**A table of crystals that contain bromine with their effective electron masses**

The table covers 8 crystals that contain bromine. Its columns give the effective electron masses, computed with r2SCAN in GPAW. The geometries come from an earlier relaxation with PBEsol. Unlike the other values, the mean atomic mass is simply worked out from the formula.

| crystal | structure | electron mass (mₑ) | mean atomic mass (u) |
|---|---|---|---|
| Cs3Rb3I2BrCl3 | Cmm2 | 0.340 | 91 |
| RbAgBr2 | P-3m1 | 0.302 | 88 |
| Cs3Rb3IBr2Cl3 | Cmm2 | 0.337 | 87 |
| Rb3AgBr4 | Pm-3m | 0.349 | 85 |
| Rb2SnBr2Cl4 | I4/mmm | 0.443 | 66 |
| Li4I3Br | Pm-3m | 0.343 | 61 |
| Cs2Ca2BrCl5 | Cmmm | 0.702 | 60 |
| Li4IBr3 | Pm-3m | 0.357 | 49 |

The largest effective electron mass belongs to Cs2Ca2BrCl5, with 0.702 mₑ. The smallest effective electron mass belongs to RbAgBr2, with 0.302 mₑ. On the whole, a crystal with a larger effective electron mass has a lower mean atomic mass. This is a tendency, not a law. Compare Cs3Rb3I2BrCl3 and RbAgBr2. Cs3Rb3I2BrCl3 has the larger effective electron mass, 0.340 mₑ against 0.302 mₑ. But its mean atomic mass, 91 u, is higher than the 88 u of RbAgBr2.